Table of minimum direct gap, formation energy, mean nearest-neighbour distance and density for crystals that contain silicon

Below are minimum direct gap, formation energy, mean nearest-neighbour distance and density for 12 crystals that contain silicon. Every value is a calculated result. The calculations used rev-vdW-DF2 and were run in CP2K 2026.2.

| crystal | minimum direct gap (eV) | formation energy (eV/atom) | mean nearest-neighbour distance (Å) | density (g/cm³) |
|---|---|---|---|---|
| Si3Ge (Imm2) | 0.7 | 0.03 | 2.378 | 3.08 |
| SiC (wurtzite) | 4.1 | -0.25 | 1.891 | 3.18 |
| Si6GeSn (P-42m) | 0.2 | 0.09 | 2.421 | 3.32 |
| SiGe (wurtzite) | 0.4 | 0.06 | 2.424 | 3.79 |
| Si5GeN8 (I-4) | 3.7 | -0.95 | 1.758 | 3.84 |
| SiSnC2 (P-6m2) | 0.6 | 1.15 | 1.953 | 4.02 |
| Si3Ge7 (R3m) | 0.3 | 0.03 | 2.441 | 4.30 |
| ZrSiC2 (P3m1) | 1.1 | -0.08 | 1.999 | 4.42 |
| SiPbC2 (P-6m2) | 0.5 | 1.59 | 1.993 | 5.74 |
| TiPdSi (half-Heusler) | 1.5 | -0.64 | 2.538 | 6.02 |
| SiGe4PbN8 (C2/m) | 0.5 | 0.08 | 1.964 | 6.90 |
| HfSiC2 (R3m) | 1.3 | -0.11 | 1.972 | 7.27 |

Crystals with a larger minimum direct gap mostly have a lower formation energy. The tendency does not hold for every pair. For SiSnC2, the minimum direct gap is larger than for Si3Ge7 (0.6 eV and 0.3 eV), but the formation energy is higher (1.15 eV/atom and 0.03 eV/atom). Another exception is SiPbC2 compared with Si6GeSn. SiPbC2 has the larger minimum direct gap, at 0.5 eV against 0.2 eV. Its formation energy is nonetheless higher, at 1.59 eV/atom against 0.09 eV/atom.